What you see in the table are the densities of states near the Fermi level of 9 crystals of space group Pmmm, calculated with r2SCAN+rVV10 using VASP 6.6.1. The geometry of each crystal comes from an earlier relaxation with PBE. We didn't compute the mean atomic mass. It is set by the formula of each crystal. It is worth remembering that some of these crystals exist only on paper, and calculations of this kind do not show which of them can be made.

```
crystal,DOS within 0.2 eV of the Fermi level (states/eV per atom),mean atomic mass (u)
ZrAlB4,0.1,27
NbAlB4,0.2,27
MgZnCu2O4,0.4,35
HfAlB4,0.1,41
Cu3SeC,0.7,56
Al4NiCu2Pt,0.2,61
Al3Co2CuW2,0.8,79
ZrHfSi2,0.4,81
Ta2Co3Ru3,1.0,105
```

For the 3 crystals that contain boron, the density of states near the Fermi level averages 0.1 states/eV per atom, compared with 0.6 states/eV per atom for the remaining ones. The density of states near the Fermi level and the mean atomic mass mostly go up together here. Where the density of states near the Fermi level is higher, the mean atomic mass is usually higher too. NbAlB4 and HfAlB4 go against the trend. NbAlB4 has the higher density of states near the Fermi level of the two (0.2 states/eV per atom versus 0.1 states/eV per atom), but its mean atomic mass of 27 u is lower than the 41 u we get for HfAlB4.